Calculated band gap and electron affinity of films that contain tellurium

For 10 films that contain tellurium, the band gap and electron affinity below were calculated with PBEsol in GPAW 26.7.0.

| crystal | crystal structure | film | band gap (eV) | electron affinity (eV) |
|---|---|---|---|---|
| Mg3HgTe2S2(11-20) | P3m1 | 8.6 Å | 1.865 | 3.7 |
| BaAl2Te4(100) | I422 | 16.9 Å | 1.669 | 3.7 |
| GeSnTe2(110) | P4/mmm | 12.2 Å | 0.325 | 3.9 |
| Ge2SnTe3(010) | Cm | 4.2 Å | 0.433 | 4.0 |
| MgTe(11-20) | wurtzite | 6.8 Å | 2.681 | 3.1 |
| KNaTe(001) | Pnma | 13.9 Å | 1.868 | 1.7 |
| Ge3SnTe2Se2(010) | Cm | 8.2 Å | 0.571 | 4.1 |
| Zn2Cd2TeSe3(010) | Cm | 8.4 Å | 1.596 | 4.0 |
| Zn3Te2Se(10-10) | – | 11 Å, Se at the surface | 1.526 | 3.9 |
| ZnGa2TeS3(101) | – | 9 Å, Te at the surface | 1.468 | 4.0 |

Crystals with a larger electron affinity mostly have a smaller band gap. Compare Zn2Cd2TeSe3(010) and GeSnTe2(110): Zn2Cd2TeSe3(010) has the larger electron affinity (4.0 eV, 3.9 eV), but the larger band gap (1.596 eV, 0.325 eV). Ge3SnTe2Se2(010) has the largest electron affinity in the table, 4.1 eV. KNaTe(001) has the smallest electron affinity, 1.7 eV.